The table lists the substitution energy and distance to the site's neighbours of 10 point defects in crystals that contain magnesium. All values were calculated with HSE06 in the unnamed plane-wave code.

```
crystal	crystal structure	defect	substitution energy (eV)	mean distance to neighbours (Å)
MgIn7	Fm-3m	Cd-doped, cell of 32 atoms	0.3	3.34
Mg4Pd3	R-3	Li-doped, cell of 28 atoms	1.4	3.00
Mg2TaPt3	P4/mmm	Cd-doped, cell of 24 atoms	0.9	2.84
Mg2Ga3Ru	R-3m	Al-doped, cell of 24 atoms	-0.1	2.82
MgZn6Te2Se5	R3m	Fe-doped, cell of 42 atoms	0.5	2.63
Mg2Zn2HgSe5	I-4m2	As-doped, cell of 50 atoms	3.4	2.61
MgGa3Ni4	R-3m	In-doped, cell of 32 atoms	0.8	2.59
MgO2	Pa-3	Pb-doped, cell of 48 atoms	5.5	2.43
MgGeN2	Pna2_1	As-doped, cell of 32 atoms	2.7	2.36
MgAl2O4	Cmcm	Co-doped, cell of 70 atoms	4.8	1.99
```

As a rule, a higher substitution energy goes with a smaller distance to the site's neighbours in this table. Li-doped Mg4Pd3 and Fe-doped MgZn6Te2Se5 form an exception. Li-doped Mg4Pd3 has the higher substitution energy of the two, with 1.4 eV against 0.5 eV. Its distance to the site's neighbours, however, is larger, with 3.00 Å against 2.63 Å. No crystal in the table has a distance to the site's neighbours above that of Cd-doped MgIn7, which is 3.34 Å. None has a distance to the site's neighbours below that of Co-doped MgAl2O4, which is 1.99 Å.

Every defect is neutral. The pure elements serve as the source and sink of the exchanged atoms.